Calculations with the unnamed code at the PBEsol level furnish the elastic constant C12 and Debye temperature of the 10 crystals that contain calcium collected in the following table. The mean atomic mass requires no calculation, being determined by the composition.

```
crystal              C12 (GPa)  elastic Debye temperature (K)  mean atomic mass (u)
CaZnO2 (R-3m)            121.2                            480                  34.4
CaBiAsO6 (P312)          115.3                            407                  46.7
Ca2LaRuO6 (R-3)          111.3                            465                  41.6
SrCaTi2O6 (P4/mmm)       105.7                            724                  31.9
SrCaSn2O6 (P4/mmm)        84.0                            548                  46.1
SrCaHf2O6 (Fm-3m)         72.7                            519                  58.1
SrCaS2 (P4/mmm)           46.2                            386                  48.0
Ca3Ag3SbAs2 (P-62m)       35.6                            302                  79.5
Ca6PbBiN2 (Fm-3m)         30.8                            342                  68.5
BaCa3Sb2O (I4mm)          30.3                            265                  73.9
```

The extremes of elastic constant C12 are found in CaZnO2 (121.2 GPa) and BaCa3Sb2O (30.3 GPa). The mean atomic mass and the elastic constant C12 broadly move in opposite directions: where the one is higher, the other is usually lower. Compare CaBiAsO6 with SrCaTi2O6. With 46.7 u against 31.9 u, CaBiAsO6 has a higher mean atomic mass, yet its elastic constant C12 of 115.3 GPa is higher than the 105.7 GPa of SrCaTi2O6.